## Calculated longitudinal speed of sound, Debye temperature and Young's modulus of crystals of space group Amm2

This table summarizes longitudinal speed of sound, Debye temperature and Young's modulus of 9 crystals of space group Amm2, as computed at the SevenNet-0 level with SevenNet 0.13.0.

| crystal | longitudinal speed of sound (km/s) | elastic Debye temperature (K) | Young's modulus (GPa) |
|---|---|---|---|
| AuPd5Sn2 | 3.63 | 156 | 48 |
| Cd4TeSeS2 | 3.43 | 171 | 34 |
| Ga3InSb4 | 3.30 | 173 | 38 |
| BaSrO4 | 3.99 | 204 | 30 |
| Ca8Bi3SbO2 | 3.79 | 230 | 54 |
| Ti2TaPd3Si3 | 5.07 | 294 | 108 |
| Co9Cu5 | 5.09 | 349 | 133 |
| Sr2HfTiO6 | 6.10 | 480 | 185 |
| MgGeSnO5 | 6.71 | 503 | 159 |

Where the Debye temperature is higher, the longitudinal speed of sound is usually higher too. For Ga3InSb4 and AuPd5Sn2, the trend is reversed: 173 K against 156 K in Debye temperature, but 3.30 km/s against 3.63 km/s in longitudinal speed of sound, so the longitudinal speed of sound of Ga3InSb4 is lower. Across the set, longitudinal speed of sound spans 3.30 km/s (Ga3InSb4) to 6.71 km/s (MgGeSnO5). Calculations of this kind do not show whether all of these crystals can be made, and some exist only on paper.